A table of mean nearest-neighbour distance, maximum atomic spin moment and work function for films with (100) faces

Below are 9 films with (100) faces. For each one the table gives the mean nearest-neighbour distance, maximum atomic spin moment and work function, as calculated with PBEsol in Quantum ESPRESSO 7.5.

| crystal | crystal structure | film | mean nearest-neighbour distance (Å) | max. spin moment of an atom (μB) | work function (eV) |
|---|---|---|---|---|---|
| CaMnSn(100) | P4/nmm | 4.4 Å | 2.7663 | 3.6 | 3.2 |
| CoF2(100) | rutile | 11.5 Å | 1.9642 | 2.5 | 5.7 |
| MnAlGe(100) | P4/nmm | 5.8 Å | 2.4831 | 2.4 | 4.6 |
| CoNiCu(100) | C2/m | 6.1 Å | 2.4500 | 1.8 | 5.3 |
| CoRu3(100) | Imm2 | 8.0 Å | 2.4760 | 1.7 | 4.6 |
| Li2CrF6(100) | P4_2/mnm | 9.1 Å | 1.8081 | 1.6 | 7.8 |
| NbVSe4(100) | Cmmm | 13.0 Å | 2.4490 | 0.8 | 4.9 |
| VO2(100) | P4_2/mnm | 4.5 Å | 1.7884 | 0.8 | 5.4 |
| VGeO4(100) | Cmmm | 6.3 Å | 1.8088 | 0.7 | 6.1 |

A larger mean nearest-neighbour distance mostly comes with a smaller work function in this table, though not in every case. Exceptions exist. Take VGeO4(100): its mean nearest-neighbour distance, 1.8088 Å, is larger than that of VO2(100), 1.7884 Å. Yet its work function, 6.1 eV, is larger than that of VO2(100), 5.4 eV. Li2CrF6(100) and VO2(100) have nearly the same mean nearest-neighbour distance (1.8081 Å and 1.7884 Å), but their work function differs clearly: 7.8 eV against 5.4 eV.